# Crystals of two elements: c-axis Drude plasma energy, product of resistivity and mean free path, density and electron–phonon coupling constant

Listed: 7 crystals of two elements, with their c-axis Drude plasma energy, product of resistivity and mean free path, density and electron–phonon coupling constant from r2SCAN calculations in the unnamed plane-wave code.

```
crystal  structure  c-axis Drude plasma energy (eV)  resistivity × mean free path (×10⁻¹⁶ Ω m²)  density (g/cm³)  electron–phonon coupling λ
TaV         P4/mmm                             5.28                                       5.160           12.204                         1.3
NiW         P4/mmm                             5.16                                       6.773           15.393                         0.5
V3Pd2       I4/mmm                             3.22                                       9.969            8.740                         0.4
InPd5          R32                             3.78                                      10.959           11.456                         0.2
YAu2        I4/mmm                             5.11                                      15.872           12.808                         0.2
Zr2Ag       I4/mmm                             4.13                                      16.806            7.545                         0.3
Sc2O      I4_1/amd                             3.11                                      25.751            3.781                         0.3
```

- The electron–phonon coupling constant tends to be smaller where the product of resistivity and mean free path is larger.
- Zr2Ag and InPd5 go against this. Zr2Ag has the larger product of resistivity and mean free path (16.806 ×10⁻¹⁶ Ω m² against 10.959 ×10⁻¹⁶ Ω m²), yet its electron–phonon coupling constant is larger: 0.3 against 0.2.
- Another exception follows from the values. Product of resistivity and mean free path: Sc2O 25.751 ×10⁻¹⁶ Ω m², YAu2 15.872 ×10⁻¹⁶ Ω m². Electron–phonon coupling constant: Sc2O 0.3, YAu2 0.2. Thus Sc2O has the larger product of resistivity and mean free path of the two, while its electron–phonon coupling constant is larger.
- Sc2O has the largest product of resistivity and mean free path in the table, 25.751 ×10⁻¹⁶ Ω m², and TaV the smallest, 5.160 ×10⁻¹⁶ Ω m².